The table below lists the surface energy, ionisation energy, mean nearest-neighbour distance and electron affinity of 14 films with (11-20) faces, as calculated with PBEsol in the unnamed code.

<table>
<tr><th>crystal</th><th>crystal structure</th><th>film</th><th>surface energy (J/m²)</th><th>ionisation energy (eV)</th><th>mean nearest-neighbour distance (Å)</th><th>electron affinity (eV)</th></tr>
<tr><td>InF3(11-20)</td><td>R-3c</td><td>8.1 Å</td><td>0.7</td><td>9.578</td><td>2.02</td><td>6.460</td></tr>
<tr><td>SrBi2O6(11-20)</td><td>P-31m</td><td>5.6 Å</td><td>0.9</td><td>7.112</td><td>2.08</td><td>6.156</td></tr>
<tr><td>CdSnO3(11-20)</td><td>R3c</td><td>5.5 Å</td><td>1.1</td><td>6.392</td><td>2.05</td><td>5.402</td></tr>
<tr><td>Be2CdHgS4(11-20)</td><td>P3m1</td><td>5.6 Å</td><td>0.3</td><td>6.014</td><td>2.20</td><td>3.961</td></tr>
<tr><td>Zn2Cd3Se2S3(11-20)</td><td>R3m</td><td>4.0 Å</td><td>0.3</td><td>5.920</td><td>2.36</td><td>3.718</td></tr>
<tr><td>GaAlN2(11-20)</td><td>R3m</td><td>6.3 Å</td><td>2.2</td><td>5.815</td><td>1.84</td><td>3.785</td></tr>
<tr><td>MgZn3O4(11-20)</td><td>R3m</td><td>6.4 Å</td><td>1.1</td><td>5.752</td><td>1.90</td><td>4.079</td></tr>
<tr><td>AlIn2P3(11-20)</td><td>P3m1</td><td>8.1 Å</td><td>0.7</td><td>5.446</td><td>2.43</td><td>4.104</td></tr>
<tr><td>CaRu2O6(11-20)</td><td>P-31m</td><td>10.4 Å</td><td>1.0</td><td>5.266</td><td>1.91</td><td>5.045</td></tr>
<tr><td>AlAuTe2(11-20)</td><td>P3m1</td><td>8.8 Å</td><td>0.0</td><td>5.236</td><td>2.63</td><td>4.122</td></tr>
<tr><td>Al5SbAs3P(11-20)</td><td>R3m</td><td>6.1 Å</td><td>0.8</td><td>5.160</td><td>2.44</td><td>5.128</td></tr>
<tr><td>SiGe2Pb(11-20)</td><td>P3m1</td><td>4.2 Å</td><td>0.6</td><td>4.861</td><td>2.44</td><td>4.483</td></tr>
<tr><td>Ga3In2Sb5(11-20)</td><td>R3m</td><td>8.9 Å</td><td>0.5</td><td>4.574</td><td>2.69</td><td>3.976</td></tr>
<tr><td>SiGe2C(11-20)</td><td>P3m1</td><td>8.7 Å</td><td>0.4</td><td>4.518</td><td>2.10</td><td>4.465</td></tr>
</table>

The surface energy and the mean nearest-neighbour distance tend to move in opposite directions: where the surface energy is higher, the mean nearest-neighbour distance is usually smaller. Compare Al5SbAs3P(11-20) with SiGe2C(11-20). The surface energy is higher for Al5SbAs3P(11-20) (0.8 J/m², against 0.4 J/m²), while the mean nearest-neighbour distance of Al5SbAs3P(11-20) is larger (2.44 Å, against 2.10 Å).